For 9 crystals that contain vanadium, the density of states near the Fermi level, degree of spin polarisation near the Fermi level and maximum atomic spin moment given below were obtained from rev-vdW-DF2 calculations performed with VASP. All structures used here were relaxed beforehand with PBE+D3(BJ).

<table>
<tr><th>crystal</th><th>DOS within 0.2 eV of the Fermi level (states/eV per atom)</th><th>degree of spin polarisation (%)</th><th>max. spin moment of an atom (μB)</th></tr>
<tr><td>VSn2Se6 (P-3m1)</td><td>0.37</td><td>68</td><td>1.406</td></tr>
<tr><td>VSnSe4 (P-3m1)</td><td>0.45</td><td>68</td><td>1.288</td></tr>
<tr><td>VBiAs2Cl2 (P-6m2)</td><td>0.80</td><td>55</td><td>0.745</td></tr>
<tr><td>VSeS (P-6m2)</td><td>0.58</td><td>24</td><td>0.729</td></tr>
<tr><td>VWSe2S2 (P3m1)</td><td>0.33</td><td>33</td><td>0.697</td></tr>
<tr><td>VMoS4 (P-6m2)</td><td>0.36</td><td>32</td><td>0.629</td></tr>
<tr><td>VReSeS3 (P3m1)</td><td>0.82</td><td>6</td><td>0.438</td></tr>
<tr><td>VSe2 (CdI2 type)</td><td>0.76</td><td>1</td><td>0.263</td></tr>
<tr><td>VReSe4 (P-6m2)</td><td>0.89</td><td>12</td><td>0.250</td></tr>
</table>

The degree of spin polarisation near the Fermi level tends to be higher where the maximum atomic spin moment is larger, although the trend is not strict. One departure from the trend involves VSeS and VWSe2S2: VSeS has the larger maximum atomic spin moment of the two (0.729 μB versus 0.697 μB) but the lower degree of spin polarisation near the Fermi level (24 % versus 33 %).